This data set lists the maximum atomic spin moment, mean nearest-neighbour distance and density of 15 crystals that contain cobalt. All values were calculated with BLYP in SIESTA.

```
crystal,structure,max. spin moment of an atom (μB),mean nearest-neighbour distance (Å),density (g/cm³)
Co3Pd,C2/m,1.8,2.5196,9.2
SrCoO2,P4/mmm,1.8,2.1374,5.3
CaCoO2,P4/mmm,1.8,2.0852,4.4
CoRu3,Pmm2,0.7,2.6345,11.0
FeCoNiPt,Pmmm,2.9,2.6142,11.7
TiCo,CsCl type,0.9,2.6110,6.5
CoNi,NiAs type,1.7,2.5085,8.7
AlCo3,Immm,1.5,2.4897,7.1
Co3Cu,C2/m,1.7,2.5015,8.6
CoRu,CsCl type,1.5,2.5767,10.1
CoAgO2,P4/mmm,2.6,2.2345,6.9
CoCu,NiAs type,1.6,2.5213,8.6
MnCoNiPt,Pmmm,3.4,2.6616,11.4
CoRu,NiAs type,1.3,2.6061,10.2
MnFeCo2Ni2Pt2,Pmmm,3.4,2.6187,11.5
```

Averaged over the 3 entries that contain platinum, the maximum atomic spin moment is 3.2 μB, compared with 1.6 μB for the rest. The maximum atomic spin moment of a crystal here gives little indication of its density.